## Calculated entropy at 298 K, mean nearest-neighbour distance, shear modulus and bulk modulus of crystals that contain molybdenum

Calculations with PET-OMAD-S in UPET give the entropy at 298 K, mean nearest-neighbour distance, shear modulus and bulk modulus for the 7 crystals that contain molybdenum in the table below.

| crystal | entropy at 298 K (J/(K·mol of atoms)) | mean nearest-neighbour distance (Å) | shear modulus (GPa) | bulk modulus (GPa) |
|---|---|---|---|---|
| TiRu6Mo (P4/mmm) | 32 | 2.68 | 120 | 272.19 |
| Cr3Mo (Fm-3m) | 25 | 2.51 | 92 | 251.44 |
| TaMo3 (Fm-3m) | 30 | 2.74 | 84 | 241.56 |
| TaMo3 (P4/mmm) | 30 | 2.73 | 84 | 238.72 |
| VMo3 (Fm-3m) | 27 | 2.67 | 83 | 240.49 |
| NbMo3 (Fm-3m) | 29 | 2.74 | 82 | 233.53 |
| Ta3Mo (Fm-3m) | 38 | 2.80 | 35 | 193.72 |

The entropy at 298 K ranges from 25 J/(K·mol of atoms) for Cr3Mo up to 38 J/(K·mol of atoms) for Ta3Mo. On the whole, the entropy at 298 K is higher where the mean nearest-neighbour distance is larger, although this is a tendency and not a strict rule. NbMo3 and TiRu6Mo go against the tendency. Although the mean nearest-neighbour distance of NbMo3 is larger (2.74 Å versus 2.68 Å), its entropy at 298 K is lower than that of TiRu6Mo (29 J/(K·mol of atoms) versus 32 J/(K·mol of atoms)).